Here we look at 13 crystals of four elements. Their density of states near the Fermi level, degree of spin polarisation near the Fermi level and maximum atomic spin moment were calculated with r2SCAN, using the unnamed plane-wave code, and are given in the table. For the crystal structures we relied on a previous relaxation done with LDA. Unlike the other columns, the mean atomic mass is taken from the formula and not from the calculations.

```
crystal,structure,mean atomic mass (u),DOS within 0.2 eV of the Fermi level (states/eV per atom),degree of spin polarisation (%),max. spin moment of an atom (μB)
Mn6ZnGeC2,P4/mmm,49.17,0.57,27.05,2.5
BaRu2PbO6,Imm2,64.27,0.22,91.38,1.1
MnCoNi3Pt3,P-4m2,109.40,1.18,14.15,3.6
Ti2Sn2Pb3C3,R3m,99.08,0.44,45.15,1.5
La2Mn3AuSi4,P-4m2,75.19,0.39,4.03,3.5
Fe3NiPdPt,P3m1,87.95,0.61,59.83,3.1
Mn2FeCoB4,Pm,33.49,0.40,52.19,1.9
Fe3CoNiPt,P3m1,80.04,0.59,58.30,2.9
CoNiPt2Si2,R-3m,93.99,0.32,11.02,1.9
BaSrRu2O6,Imm2,52.31,0.22,92.11,1.1
CaMn2AsP,P3m1,51.17,0.55,2.23,2.4
BaCaRu2O6,Imm2,47.55,0.25,98.51,1.1
CsTiSeS,Pmm2,72.95,0.27,98.80,0.8
```

We split the table into the 4 crystals that contain platinum and the others. The mean density of states near the Fermi level is 0.67 states/eV per atom for the first group and 0.37 states/eV per atom for the second. Most of the time, the crystals whose density of states near the Fermi level is higher are also the ones whose maximum atomic spin moment is larger. One case that goes against this is Mn6ZnGeC2 compared with La2Mn3AuSi4. With a density of states near the Fermi level of 0.57 states/eV per atom against 0.39 states/eV per atom, Mn6ZnGeC2 has the higher density of states near the Fermi level, but its maximum atomic spin moment of 2.5 μB is smaller than the 3.5 μB of La2Mn3AuSi4. CsTiSeS compared with BaRu2PbO6 does not follow the tendency either. With 0.27 states/eV per atom against 0.22 states/eV per atom, CsTiSeS has the higher density of states near the Fermi level, yet CsTiSeS has a maximum atomic spin moment of 0.8 μB, which is smaller than the 1.1 μB we got for BaRu2PbO6.